Table of volumes per atom for crystals that contain tellurium

Listed here are 10 crystals that contain tellurium with their volumes per atom. The values were calculated with LAK, using VASP. Unlike the other columns, the mean atomic mass comes from the formula rather than from the calculations.

<table>
<tr><th>crystal</th><th>structure</th><th>volume per atom (Å³)</th><th>mean atomic mass (u)</th></tr>
<tr><td>Pb2TeSe</td><td>P4/mmm</td><td>34.6</td><td>155.2</td></tr>
<tr><td>Hg2TeSe</td><td>P3m1</td><td>34.8</td><td>151.9</td></tr>
<tr><td>CdHgTeSe</td><td>Pmm2</td><td>34.3</td><td>129.9</td></tr>
<tr><td>Bi2TeO2</td><td>I4/mmm</td><td>21.5</td><td>115.5</td></tr>
<tr><td>ZnTe</td><td>P6_422</td><td>27.5</td><td>96.5</td></tr>
<tr><td>Zr6FeTe2</td><td>P-62m</td><td>22.0</td><td>95.4</td></tr>
<tr><td>MgTe</td><td>wurtzite</td><td>34.7</td><td>76.0</td></tr>
<tr><td>W2TeO9</td><td>P4/mmm</td><td>13.7</td><td>53.3</td></tr>
<tr><td>Sr2CuTeO6</td><td>I4/m</td><td>12.9</td><td>46.2</td></tr>
<tr><td>CrTeO6</td><td>P4/mmm</td><td>12.6</td><td>34.4</td></tr>
</table>

As a rule, though not without exceptions, the crystals whose mean atomic mass is higher also have the larger volume per atom. One exception is Bi2TeO2: its mean atomic mass of 115.5 u is higher than the 76.0 u of MgTe, but its volume per atom, 21.5 Å³, is smaller than that of MgTe, 34.7 Å³. Of the crystals listed, Hg2TeSe has the largest volume per atom, at 34.8 Å³, and CrTeO6 the smallest, at 12.6 Å³.